Calculated distance to the site's neighbours, density of states near the Fermi level and substitution energy of point defects in crystals that contain tungsten

We calculated the distance to the site's neighbours, density of states near the Fermi level and substitution energy of 7 point defects in crystals that contain tungsten with r2SCAN in the unnamed code. The table collects the results.

| crystal | crystal structure | defect | mean distance to neighbours (Å) | DOS within 0.4 eV of the Fermi level (states/eV per atom) | substitution energy (eV) |
|---|---|---|---|---|---|
| NbW2S6 | – | Bi-doped, sheet, cell of 45 atoms | 2.960 | 0.3 | 2.584 |
| TaWS4 | – | La-doped, sheet, cell of 36 atoms | 2.786 | 0.3 | 1.154 |
| HfWCN | P3m1 | B-doped, cell of 36 atoms | 2.269 | 0.4 | 1.123 |
| WSiC2 | P3m1 | Ga-doped, cell of 48 atoms | 2.029 | 0.3 | 0.979 |
| TaWN2 | Pmm2 | C-doped, cell of 24 atoms | 2.218 | 0.3 | 0.510 |
| TaWO4 | P-42_1m | F-doped, cell of 24 atoms | 2.228 | 0.3 | 0.212 |
| W2MoN3 | Cm | V-doped, cell of 36 atoms | 2.156 | 0.5 | -2.208 |

The distance to the site's neighbours is largest for Bi-doped NbW2S6 (2.960 Å) and smallest for Ga-doped WSiC2 (2.029 Å). A higher substitution energy mostly goes with a larger distance to the site's neighbours. Against this tendency, Ga-doped WSiC2 has a higher substitution energy than F-doped TaWO4 (0.979 eV and 0.212 eV) and still a smaller distance to the site's neighbours (2.029 Å and 2.228 Å).

All defects are neutral. Their energies are given for exchange of atoms with the pure elements.